## Calculated volume per atom and density of crystals that contain arsenic

The table covers 9 crystals that contain arsenic. Their volume per atom and density were obtained from calculations with PBE in VASP. The mean atomic mass is not a result of the calculations. It follows from the formula.

<table>
<tr><th>crystal</th><th>mean atomic mass (u)</th><th>volume per atom (Å³)</th><th>density (g/cm³)</th></tr>
<tr><td>Os2ReAs3 (P4mm)</td><td>131.9</td><td>22.76</td><td>9.62</td></tr>
<tr><td>LaAs (rock salt)</td><td>106.9</td><td>29.69</td><td>5.98</td></tr>
<tr><td>Ga2InAs3 (Imm2)</td><td>79.8</td><td>25.67</td><td>5.17</td></tr>
<tr><td>Ga3InAsP (P6mm)</td><td>71.6</td><td>34.24</td><td>3.48</td></tr>
<tr><td>Sc2As3Se3 (P-62m)</td><td>68.9</td><td>22.76</td><td>5.03</td></tr>
<tr><td>B3As5 (Cm)</td><td>50.9</td><td>16.07</td><td>5.26</td></tr>
<tr><td>B3As5 (P4/mmm)</td><td>50.9</td><td>15.17</td><td>5.57</td></tr>
<tr><td>AlB3As4 (P-43m)</td><td>44.9</td><td>16.32</td><td>4.57</td></tr>
<tr><td>B2As (C2/m)</td><td>32.2</td><td>12.13</td><td>4.41</td></tr>
</table>

The volume per atom ranges from 12.13 Å³ for B2As to 34.24 Å³ for Ga3InAsP. A larger volume per atom mostly goes with a higher mean atomic mass. The trend does not hold for Ga3InAsP compared with Os2ReAs3. With a volume per atom of 34.24 Å³ against 22.76 Å³, Ga3InAsP still has the lower mean atomic mass, 71.6 u against 131.9 u. The 4 crystals that contain boron have a mean volume per atom of 14.92 Å³. For the others, the mean is 27.02 Å³. Slightly too large volumes, and hence slightly too low densities, are usual for PBE.